**A table of mean nearest-neighbour distance and surface energy for films with (110) faces that contain oxygen**

I calculated the mean nearest-neighbour distance and surface energy of 12 films with (110) faces that contain oxygen with rigid-ion Morse. The program used was LAMMPS 22 Jul 2025. The results are collected in the table.

| crystal | crystal structure | film | mean nearest-neighbour distance (Å) | surface energy (J/m²) |
|---|---|---|---|---|
| TiSnO4(110) | I4_1md | 7.1 Å | 1.8987 | 1.97 |
| SiO2(110) | rutile | 15.0 Å | 1.7428 | 1.89 |
| Ca2Ge3O8(110) | C2/m | 5.1 Å | 1.8147 | 1.17 |
| Mg4ZnO5(110) | I4/m | 9.4 Å | 2.0459 | 1.64 |
| ZrO2(110) | P2_1/c | 7.3 Å | 2.0848 | 2.35 |
| Mg3Zn2O5(110) | I4/mmm | 4.3 Å | 2.0879 | 1.05 |
| Sr2SnO4(110) | Cmce | 10.4 Å | 2.1447 | 1.43 |
| Li2SiO3(110) | Cmc2_1 | 9.2 Å | 1.6743 | 1.83 |
| CaO(110) | rock salt | 3.4 Å | 2.2886 | 1.41 |
| Ca4ZnO5(110) | I4/m | 10.6 Å | 2.2370 | 1.25 |
| Li2O(110) | antifluorite | 11.5 Å | 1.9789 | 0.93 |
| TiSiO4(110) | Imm2 | 14.6 Å | 1.6398 | 1.32 |

Of all crystals in the table, ZrO2(110) has the highest surface energy, at 2.35 J/m². Li2O(110) has the lowest surface energy, at 0.93 J/m². There is no obvious pattern linking the mean nearest-neighbour distance to the surface energy in these data. A similar mean nearest-neighbour distance does not mean a similar surface energy. ZrO2(110) and Mg3Zn2O5(110) show this with a mean nearest-neighbour distance of 2.0848 Å and 2.0879 Å, but a surface energy of 2.35 J/m² and 1.05 J/m².